# The mean nearest-neighbour distance, minimum optical phonon frequency, shear modulus and maximum zone-centre phonon frequency without LO shift of crystals of three elements

Using MACE 0.3.16, the mean nearest-neighbour distance, minimum optical phonon frequency, shear modulus and maximum zone-centre phonon frequency without LO shift of 11 crystals of three elements were calculated with MACE-MPA-0. The results are set out in the table below.

| crystal | structure | mean nearest-neighbour distance (Å) | min. optical phonon at Γ (cm⁻¹) | shear modulus (GPa) | max. phonon at Γ, no LO shift (cm⁻¹) |
|---|---|---|---|---|---|
| Mg2Zn5O7 | R3m | 1.999 | 45.8 | 43.93 | 551.73 |
| AuB3O6 | C2 | 1.445 | 104.4 | 19.60 | 1355.84 |
| YTaO4 | P2_1 | 2.044 | 97.9 | 76.67 | 761.32 |
| ZnSnO3 | Cm | 1.988 | 66.3 | 33.81 | 648.97 |
| ZrHfSi2 | Pmc2_1 | 2.576 | 92.8 | 104.04 | 354.58 |
| CoNiRu | P2_1/m | 2.533 | 100.3 | 111.09 | 207.45 |
| Eu3CoO4 | Pm-3m | 2.463 | −125.3 | 62.26 | 308.75 |
| TiOsAs | P31m | 2.555 | 61.6 | 77.34 | 306.27 |
| HfPtSi | half-Heusler | 2.636 | 174.1 | 62.92 | 273.83 |
| PtIrW2 | Pmm2 | 2.748 | 86.4 | 160.89 | 152.12 |
| Al2AsP | P-4m2 | 2.409 | 126.8 | 40.89 | 385.69 |

The shear modulus ranges from 19.60 GPa for AuB3O6 to 160.89 GPa for PtIrW2. Crystals with a larger mean nearest-neighbour distance mostly have a higher shear modulus as well. Not every pair fits, however. For HfPtSi and CoNiRu the mean nearest-neighbour distance is 2.636 Å and 2.533 Å, and the shear modulus is 62.92 GPa and 111.09 GPa, so the larger mean nearest-neighbour distance here goes with the lower shear modulus. A similar departure is seen with Eu3CoO4 and YTaO4. The mean nearest-neighbour distance of Eu3CoO4 is larger than that of YTaO4, 2.463 Å against 2.044 Å, but its shear modulus, 62.26 GPa, is lower than that of YTaO4, which is 76.67 GPa. Dividing the table into the 5 crystals that contain oxygen and those that do not gives mean shear modulus values of 47.25 GPa and 92.86 GPa respectively. In the table, a negative frequency stands for an imaginary one. An imaginary frequency shows that the structure is not stable in this form.